We look at 9 crystals that contain tungsten. The table gives their densities of states near the Fermi level. The values were calculated in FLEUR MaX-R8.1 with LDA (VWN). Structure relaxation was done earlier, with PBE. The mean atomic mass does not come from the calculations. It is found from the formula alone.

| crystal | structure | DOS within 0.2 eV of the Fermi level (states/eV per atom) | mean atomic mass (u) |
|---|---|---|---|
| Nb2WC3 | P-3m1 | 0.41 | 67.6 |
| WP | Pnma | 0.42 | 107.4 |
| W4Mo | Fmmm | 0.52 | 166.3 |
| WMoN2 | Pmm2 | 0.53 | 77.0 |
| WMo | Cmmm | 0.55 | 139.9 |
| NbW | Cmmm | 0.63 | 138.4 |
| Ti2Cu3IrW2 | I4mm | 0.76 | 105.8 |
| Ti2CoCu3W2 | I4mm | 0.87 | 89.1 |
| NbAlW2 | Heusler | 0.92 | 121.9 |

The density of states near the Fermi level ranges from 0.41 states/eV per atom for Nb2WC3 to 0.92 states/eV per atom for NbAlW2. The mean atomic mass and the density of states near the Fermi level show no clear relation in this table. Compare WP with Ti2Cu3IrW2. The mean atomic mass is almost equal, 107.4 u and 105.8 u. But the density of states near the Fermi level is 0.42 states/eV per atom for WP and 0.76 states/eV per atom for Ti2Cu3IrW2.